# Distance to the site's neighbours and maximum atomic spin moment, carbon-doped crystals

Entries: 10 carbon-doped crystals. For each, distance to the site's neighbours and maximum atomic spin moment as calculated with PBE (Quantum ESPRESSO).

```
crystal    crystal structure                            defect  mean distance to neighbours (Å)  max. spin moment of an atom (μB)
AlBN2                      –  C-doped, sheet, cell of 32 atoms                             1.64                              0.29
Si3N4                  I-43d         C-doped, cell of 28 atoms                             1.83                              0.38
Mg2SiGeN4                 Pc         C-doped, cell of 32 atoms                             2.06                              0.38
Si5GeN8                   Pm         C-doped, cell of 28 atoms                             1.83                              0.39
Si3Ge3N8                  Pm         C-doped, cell of 28 atoms                             1.85                              0.40
Al3NO3                  R-3m         C-doped, cell of 28 atoms                             1.97                              0.41
SiGe5N8                   Pm         C-doped, cell of 28 atoms                             1.90                              0.43
Ge3N4                 P6_3/m         C-doped, cell of 28 atoms                             1.92                              0.44
Hf3Ge3N8                  R3         C-doped, cell of 28 atoms                             2.05                              0.50
CsLaNF                   R3m         C-doped, cell of 28 atoms                             2.53                              0.57
```

Of all entries, C-doped CsLaNF has the largest maximum atomic spin moment and C-doped AlBN2 the smallest (0.57 μB and 0.29 μB). In most rows a larger distance to the site's neighbours goes with a larger maximum atomic spin moment. Exception: C-doped Mg2SiGeN4 has the larger distance to the site's neighbours (2.06 Å vs 1.90 Å for C-doped SiGe5N8), but its maximum atomic spin moment is smaller (0.38 μB vs 0.43 μB). Distance to the site's neighbours is almost the same for C-doped Mg2SiGeN4 and C-doped Hf3Ge3N8, 2.06 Å and 2.05 Å. Maximum atomic spin moment differs clearly: 0.38 μB and 0.50 μB.